**Computed work function, net spin moment per atom and density of states near the Fermi level of films that contain nickel**

Tabulated are calculated work function, net spin moment per atom and density of states near the Fermi level (RPBE, SIESTA) for 8 films that contain nickel. All crystal structures had been relaxed with PBEsol prior to these calculations.

```
crystal        crystal structure                    film  work function (eV)  net moment per atom (μB)  DOS within 0.2 eV of the Fermi level (states/eV per atom)
FeNi(11-20)              WC type                   4.9 Å               3.751                     1.797                                                      0.959
CoNiCu(11-20)               P3m1                   3.7 Å               3.983                     0.847                                                      1.234
CoNiPd(11-20)               P3m1                   3.9 Å               4.146                     1.034                                                      1.359
FeNiB2(010)                 Amm2                   7.1 Å               4.314                     0.353                                                      0.520
GaNi6Ge(111)                   –  8 Å, Ge at the surface               4.338                     0.181                                                      1.002
GaNi3(111)                     –  8 Å, Ga at the surface               4.412                     0.213                                                      0.951
GaNi6Si(111)                   –  8 Å, Si at the surface               4.432                     0.165                                                      0.997
AlGaNi6(111)                   –  8 Å, Al at the surface               4.463                     0.209                                                      0.956
```

The net spin moment per atom is largest for FeNi(11-20), at 1.797 μB, and smallest for GaNi6Si(111), at 0.165 μB. Where the work function is larger, the net spin moment per atom is usually smaller. An exception is CoNiPd(11-20): its work function is larger than that of CoNiCu(11-20) (4.146 eV against 3.983 eV), yet its net spin moment per atom is larger (1.034 μB against 0.847 μB). Averaged over the 4 crystals that contain gallium, the net spin moment per atom is 0.192 μB. The remaining crystals average 1.008 μB.